### Values of formation energy and bulk modulus calculated for crystals that contain tin

The 12 crystals that contain tin in the table were treated with MACE-MPA-0+D3(BJ) in MACE, and their formation energy and bulk modulus are given as calculated.

| crystal | structure | formation energy (eV/atom) | bulk modulus (GPa) |
|---|---|---|---|
| Zn4Sn4SbP7 | P1 | -0.131 | 74 |
| CaSn3Se2S2 | P4/mmm | -0.929 | 56 |
| Ge3Sn3N8 | Imm2 | -0.053 | 202 |
| HfSi2SnO8 | Immm | -2.738 | 236 |
| MgSc2SnO6 | P-6m2 | -2.837 | 150 |
| SiGe2SnO8 | P1 | -2.031 | 17 |
| Si2GeSnO8 | P1 | -2.321 | 16 |
| Sn6Se11S | Cm | -0.424 | 29 |
| SiGe4SnN8 | Pm | -0.299 | 169 |
| Cd2SiSnO6 | R3 | -1.911 | 147 |
| SiGeSnN4 | P2_1/m | -0.420 | 169 |
| Hf2TiSnO8 | P2 | -3.112 | 170 |

The formation energy ranges from -3.112 eV/atom for Hf2TiSnO8 to -0.053 eV/atom for Ge3Sn3N8. Ranked by bulk modulus, the crystals show no orderly sequence in formation energy.